### Oxygen vacancies: maximum gap near the Fermi level and defect formation energy

Each row of the table belongs to one of 10 oxygen vacancies and shows its maximum gap near the Fermi level and defect formation energy, as the unnamed code calculates them with PBEsol.

| crystal | crystal structure | defect | max. gap near the Fermi level (eV) | defect formation energy (eV) |
|---|---|---|---|---|
| CaSO4 | Pmn2_1 | O vacancy (site 1 of 3), cell of 23 atoms | 5.24 | 3.056 |
| Si2GeSnO8 | P1 | O vacancy (site 2 of 8), cell of 23 atoms | 3.53 | 3.514 |
| ScInSi2O7 | C2 | O vacancy (site 3 of 4), cell of 32 atoms | 3.05 | 5.308 |
| Si3SnO8 | Immm | O vacancy (site 2 of 3), cell of 47 atoms | 2.41 | 6.361 |
| MgZnO2 | R3m | O vacancy (next to 3 Mg and 1 Zn), cell of 27 atoms | 1.92 | 5.320 |
| AlGa2InO6 | Cm | O vacancy (next to 2 Ga and 1 In), cell of 29 atoms | 1.91 | 3.010 |
| Hf2GeSnO8 | Immm | O vacancy (next to 2 Hf and 1 Sn), cell of 35 atoms | 1.70 | 4.527 |
| Mg3Zn5O8 | P3m1 | O vacancy (site 7 of 8), cell of 47 atoms | 1.46 | 3.808 |
| Zn2CdO3 | Cmc2_1 | O vacancy (site 2 of 3), cell of 23 atoms | 0.87 | 2.978 |
| In2O3 | Ia-3 | O vacancy, cell of 39 atoms | 0.83 | 3.757 |

Knowing the maximum gap near the Fermi level of a crystal in this table tells us little about its defect formation energy. Although the maximum gap near the Fermi level of the O vacancy in MgZnO2 (1.92 eV) almost equals that of the O vacancy in AlGa2InO6 (1.91 eV), their defect formation energies differ clearly: 5.320 eV against 3.010 eV. Of all entries, the O vacancy in CaSO4 has the largest maximum gap near the Fermi level, at 5.24 eV, and the O vacancy in In2O3 the smallest maximum gap near the Fermi level, at 0.83 eV. The 3 crystals that contain zinc have a mean maximum gap near the Fermi level of 1.42 eV, the others a mean of 2.67 eV. Neutral defects are considered throughout, and the energies use the pure elements as the reservoir for exchanged atoms.